The following table gives calculated values of effective electron mass and band gap for 6 crystals of space group I4_1/amd. The calculations were carried out in VASP 6.6.1 at the mBJ level. As a preliminary step, the crystal structures had been relaxed with r2SCAN, and these structures were then used unchanged. The mean atomic mass listed for each crystal follows from its formula alone and does not come from the calculations.

| crystal | electron mass (mₑ) | mean atomic mass (u) | band gap (eV) |
|---|---|---|---|
| CaZnO2 | 0.43 | 34.4 | 4.3 |
| MgCr2O4 | 1.96 | 27.5 | 3.5 |
| TiO2 | 0.86 | 26.6 | 3.2 |
| HfZnN2 | 0.44 | 68.0 | 2.0 |
| Cu2PbO2 | 0.39 | 73.3 | 0.8 |
| NaBiO2 | 0.34 | 66.0 | 1.8 |

The mean atomic mass and the effective electron mass broadly move in opposite directions, so that crystals whose mean atomic mass is higher usually have a smaller effective electron mass. An exception to the trend appears when MgCr2O4 is compared with TiO2. The mean atomic mass of MgCr2O4, 27.5 u, is higher than that of TiO2, 26.6 u, and still its effective electron mass is larger, 1.96 mₑ against 0.86 mₑ. Of all the crystals listed, MgCr2O4 shows the largest effective electron mass (1.96 mₑ) and NaBiO2 the smallest (0.34 mₑ).